The table below lists the Fermi velocity and maximum atomic spin moment of 8 crystals that contain rhodium, calculated with PBE in Quantum ESPRESSO. Geometries were taken from a previous relaxation with PBEsol.

<table>
<tr><th>crystal</th><th>structure</th><th>mean Fermi velocity (×10⁵ m/s)</th><th>max. spin moment of an atom (μB)</th></tr>
<tr><td>CoRh</td><td>P3m1</td><td>2.98</td><td>1.78</td></tr>
<tr><td>TiAlCoRh</td><td>Pmmm</td><td>2.97</td><td>0.57</td></tr>
<tr><td>Co2RhIr</td><td>R-3m</td><td>3.59</td><td>1.73</td></tr>
<tr><td>ZnNiAuRh</td><td>F-43m</td><td>1.85</td><td>0.50</td></tr>
<tr><td>Co2RhRu</td><td>P3m1</td><td>3.66</td><td>1.77</td></tr>
<tr><td>Co2RhMo</td><td>P3m1</td><td>3.11</td><td>1.82</td></tr>
<tr><td>CoRh</td><td>R-3m</td><td>3.67</td><td>1.90</td></tr>
<tr><td>CoRh</td><td>WC type</td><td>3.67</td><td>1.97</td></tr>
</table>

The largest maximum atomic spin moment in the table is found for CoRh (WC type) (1.97 μB), and the smallest maximum atomic spin moment for ZnNiAuRh (0.50 μB). On the whole, maximum atomic spin moment increases along with Fermi velocity: where the Fermi velocity is higher, the maximum atomic spin moment is usually larger too. A counterexample is given by Co2RhIr and CoRh (P3m1). Although Co2RhIr has the higher Fermi velocity (3.59 ×10⁵ m/s against 2.98 ×10⁵ m/s), a smaller maximum atomic spin moment is obtained for it (1.73 μB against 1.78 μB). A pair with nearly identical Fermi velocity is CoRh (P3m1) and TiAlCoRh, at 2.98 ×10⁵ m/s and 2.97 ×10⁵ m/s. Their values of maximum atomic spin moment, 1.78 μB and 0.57 μB, are quite different.